The data set covers 8 point defects in crystals that contain cobalt. For each crystal it gives maximum atomic spin moment and density of states near the Fermi level, calculated with r2SCAN using VASP 6.6.1. Before these calculations, all structures had been relaxed with PBEsol.

| crystal | crystal structure | defect | max. spin moment of an atom (μB) | DOS within 0.4 eV of the Fermi level (states/eV per atom) |
|---|---|---|---|---|
| CoCuPt | P3m1 | 25% Ag | 2.03 | 0.7 |
| Co3Ir2 | P-6m2 | 25% Ni | 2.04 | 0.9 |
| YCo5 | P6/mmm | 10% Fe | 2.75 | 0.9 |
| VCo4Ni3Si4 | Pm | 25% Cu | 1.06 | 0.5 |
| AlCo | NiAs type | 25% In | 1.37 | 0.6 |
| Fe3Co5Pd2 | P3m1 | 11.1% Cu | 2.98 | 0.9 |
| CoNiCu | P3m1 | 25% Li | 1.94 | 0.8 |
| Fe3Co2Ni | P4/mmm | Fe-on-Ni antisite, cell of 24 atoms | 2.97 | 0.7 |

The maximum atomic spin moment ranges from 1.06 μB for VCo4Ni3Si4 with 25% Cu to 2.98 μB for Fe3Co5Pd2 with 11.1% Cu. A higher density of states near the Fermi level tends to go with a larger maximum atomic spin moment. Co3Ir2 with 25% Ni and the Fe-on-Ni antisite in Fe3Co2Ni run against this tendency. The density of states near the Fermi level of Co3Ir2 with 25% Ni is higher, at 0.9 states/eV per atom against 0.7 states/eV per atom. Yet its maximum atomic spin moment is smaller, at 2.04 μB against 2.97 μB.